This entry collects maximum atomic spin moment and density of states near the Fermi level of 11 films that contain manganese. We calculated everything with PBEsol, using Quantum ESPRESSO 7.5.

| crystal | crystal structure | film | max. spin moment of an atom (μB) | DOS within 0.2 eV of the Fermi level (states/eV per atom) |
|---|---|---|---|---|
| Mn3Ge(111) | Cu3Au type | 4.1 Å | 0.86 | 1.01 |
| CaMnSi(100) | P4/nmm | 5.8 Å | 2.13 | 0.76 |
| MnGa(001) | P2_13 | 4.7 Å | 2.60 | 0.80 |
| Mn2As(100) | – | 7 Å, Mn at the surface | 2.91 | 0.74 |
| ZrMn2(10-10) | P6_3/mmc | 12.6 Å | 2.94 | 1.28 |
| MnCoAs(100) | Pmm2 | 5.3 Å | 3.41 | 0.83 |
| MnCu2Sn(100) | Ama2 | 6.4 Å | 3.62 | 0.78 |
| MnCrTe2(11-20) | P-3m1 | 6.1 Å | 3.62 | 0.64 |
| MnAu4(110) | I4/m | 4.5 Å | 3.96 | 0.31 |
| BaMnAu2(110) | P4/mmm | 7.3 Å | 4.04 | 0.65 |
| MnAu2(001) | I4/mmm | 4.3 Å | 4.09 | 0.41 |

There is a general tendency for a larger maximum atomic spin moment to come with a lower density of states near the Fermi level. ZrMn2(10-10) and CaMnSi(100) don't fit this. The maximum atomic spin moment of ZrMn2(10-10) is larger (2.94 μB vs. 2.13 μB), but its density of states near the Fermi level of 1.28 states/eV per atom is higher than the 0.76 states/eV per atom of CaMnSi(100).